Using VASP 6.6.1 at the PBE level, the lattice parameter a and lattice parameter b were worked out for 9 crystals of space group P2/m that contain nitrogen, as the table shows.

| crystal | a (Å) | b (Å) |
|---|---|---|
| Sc2AlIn3N6 | 5.59 | 3.220 |
| Sc3InN4 | 5.60 | 3.231 |
| ZrHf2TiN4 | 5.50 | 3.185 |
| Mg3Zn3N4 | 5.47 | 3.438 |
| Nb2Mo2CN3 | 5.13 | 2.960 |
| MnMo3N4 | 4.89 | 2.838 |
| Ta3WN4 | 5.02 | 2.909 |
| ZrHfCr2N4 | 5.10 | 3.159 |
| Sc2InBN4 | 5.49 | 3.405 |

The lattice parameter a ranged from 4.89 Å for MnMo3N4 to 5.60 Å for Sc3InN4. Broadly, the crystals with the larger lattice parameters a were also those with the larger lattice parameters b. A counterexample came from Sc2AlIn3N6 and Mg3Zn3N4: with 5.59 Å the lattice parameter a of Sc2AlIn3N6 was larger than the 5.47 Å of Mg3Zn3N4, but its lattice parameter b of 3.220 Å was smaller than 3.438 Å. Among the 3 crystals that contain indium, the lattice parameter a averaged 5.56 Å, against 5.18 Å among the rest. These results did not reveal which crystals could be made in practice. Some of them existed only on paper.